The following table contains calculated values of lattice parameter a and elastic constant C12 for 7 crystals with the antifluorite structure. The calculations were carried out in CP2K with PBE.

\begin{tabular}{lrr}
\hline
crystal & a (Å) & C12 (GPa) \\
\hline
Ag2Pb & 6.77 & 49.09 \\
Ga2Au & 6.20 & 63.48 \\
In2Pt & 6.49 & 73.66 \\
Hg2Pt & 6.53 & 74.57 \\
Ga2Pt & 6.02 & 99.74 \\
Al2Pt & 5.94 & 107.29 \\
Cu2Pt & 5.84 & 120.48 \\
\hline
\end{tabular}

In general, the elastic constant C12 tends to be lower where the lattice parameter a is larger. This is a tendency, not a strict rule. An exception to this tendency is formed by Hg2Pt and Ga2Au. The lattice parameter a of Hg2Pt is larger (6.53 Å against 6.20 Å), yet its elastic constant C12 (74.57 GPa) is higher than that of Ga2Au (63.48 GPa).